Computed maximum zone-centre phonon frequency without LO shift and mean nearest-neighbour distance across crystals that contain cobalt

The table below lists the maximum zone-centre phonon frequency without LO shift and mean nearest-neighbour distance of 7 crystals that contain cobalt, all calculated with HSEsol in the unnamed code.

<table>
<tr><th>crystal</th><th>structure</th><th>max. phonon at Γ, no LO shift (cm⁻¹)</th><th>mean nearest-neighbour distance (Å)</th></tr>
<tr><td>ZrCo</td><td>CsCl type</td><td>200.08</td><td>2.776</td></tr>
<tr><td>Fe2CoSn</td><td>F-43m</td><td>241.65</td><td>2.590</td></tr>
<tr><td>VCo</td><td>CsCl type</td><td>263.06</td><td>2.488</td></tr>
<tr><td>Co3Pt</td><td>Cu3Au type</td><td>264.70</td><td>2.582</td></tr>
<tr><td>CoMo</td><td>Pmma</td><td>271.68</td><td>2.530</td></tr>
<tr><td>CoSi</td><td>CsCl type</td><td>292.47</td><td>2.371</td></tr>
<tr><td>CoPtSi</td><td>half-Heusler</td><td>400.41</td><td>2.340</td></tr>
</table>

The mean nearest-neighbour distance and the maximum zone-centre phonon frequency without LO shift pull in opposite directions. A larger mean nearest-neighbour distance usually means a lower maximum zone-centre phonon frequency without LO shift. Compare Co3Pt with VCo: the mean nearest-neighbour distance is larger for Co3Pt (2.582 Å against 2.488 Å), while the maximum zone-centre phonon frequency without LO shift is higher (264.70 cm⁻¹ against 263.06 cm⁻¹). The maximum zone-centre phonon frequency without LO shift spans from 200.08 cm⁻¹ for ZrCo up to 400.41 cm⁻¹ for CoPtSi.